### Net spin moment per atom and Fermi velocity of crystals of three elements

What follows are calculated net spin moment per atom and Fermi velocity for 11 crystals of three elements. I did the calculations in VASP at the PBEsol level.

| crystal | structure | net moment per atom (μB) | mean Fermi velocity (×10⁵ m/s) |
|---|---|---|---|
| AlFe2Ir | P4/mmm | 1.0 | 2.1 |
| Mn2TeS | R-3m | 0.0 | 2.2 |
| CdFeCo2 | P4/mmm | 1.3 | 2.5 |
| MgCrO2 | P4/mmm | 0.5 | 2.8 |
| MnCoSe | half-Heusler | 1.3 | 3.0 |
| FeNi2Si | Heusler | 0.8 | 3.4 |
| NbAl2Co | P4/mmm | 0.1 | 3.5 |
| Y2CoAg | P4/mmm | 0.1 | 4.1 |
| CoCu2Ag | P3m1 | 0.4 | 4.1 |
| MnAl2Cu | P4/mmm | 0.5 | 4.3 |
| MnAlCu2 | Heusler | 0.9 | 7.3 |

In this table, net spin moment per atom does not follow Fermi velocity in any consistent direction. The 3 crystals that contain iron have a mean net spin moment per atom of 1.0 μB. For the others it is 0.5 μB.